# Calculated maximum shift of a host atom, outward shift of the neighbours and defect formation energy for oxygen vacancies

Here are the maximum shift of a host atom, outward shift of the neighbours and defect formation energy for 9 oxygen vacancies. All values were calculated with PBE, using VASP.

<table>
<tr><th>crystal</th><th>crystal structure</th><th>defect</th><th>max. shift of a host atom (Å)</th><th>mean outward shift of neighbours (Å)</th><th>defect formation energy (eV)</th></tr>
<tr><td>Ni2SiO4</td><td>spinel</td><td>O vacancy, cell of 27 atoms</td><td>0.113</td><td>0.0</td><td>4.6</td></tr>
<tr><td>TaInSi2O8</td><td>I-4m2</td><td>O vacancy (2-fold site), cell of 35 atoms</td><td>0.194</td><td>-0.2</td><td>5.5</td></tr>
<tr><td>Mg4SiGeO8</td><td>Ima2</td><td>O vacancy (site 5 of 6), cell of 27 atoms</td><td>0.035</td><td>0.0</td><td>6.6</td></tr>
<tr><td>KCoO2</td><td>I-42d</td><td>O vacancy, cell of 31 atoms</td><td>0.516</td><td>0.3</td><td>2.6</td></tr>
<tr><td>Mg2SiGeO6</td><td>Cm</td><td>O vacancy (next to 1 Ge and 2 Mg), cell of 29 atoms</td><td>0.239</td><td>0.0</td><td>3.6</td></tr>
<tr><td>TiSi3O8</td><td>C2/m</td><td>O vacancy (site 3 of 3), cell of 35 atoms</td><td>0.070</td><td>0.0</td><td>5.9</td></tr>
<tr><td>MgZnO2</td><td>Amm2</td><td>O vacancy (site 1 of 6), cell of 23 atoms</td><td>0.428</td><td>-0.1</td><td>4.8</td></tr>
<tr><td>ZnBeO2</td><td>P3m1</td><td>O vacancy (next to 3 Be and 1 Zn), cell of 35 atoms</td><td>0.399</td><td>0.1</td><td>5.0</td></tr>
<tr><td>In2Ge2O7</td><td>C2/m</td><td>O vacancy (site 2 of 3), cell of 32 atoms</td><td>0.404</td><td>-0.4</td><td>2.8</td></tr>
</table>

The defect formation energy and the maximum shift of a host atom mostly move in opposite directions here: when the defect formation energy is higher, the maximum shift of a host atom tends to be smaller. Compare the O vacancy in MgZnO2 and the O vacancy in Mg2SiGeO6: the defect formation energy is higher for the O vacancy in MgZnO2 (4.8 eV, against 3.6 eV), but the maximum shift of a host atom is larger (0.428 Å, against 0.239 Å). The O vacancy in KCoO2 has the largest maximum shift of a host atom in the table, 0.516 Å, and the O vacancy in Mg4SiGeO8 the smallest, 0.035 Å.

These are neutral defects, and the energies count atoms as exchanged with the pure elements.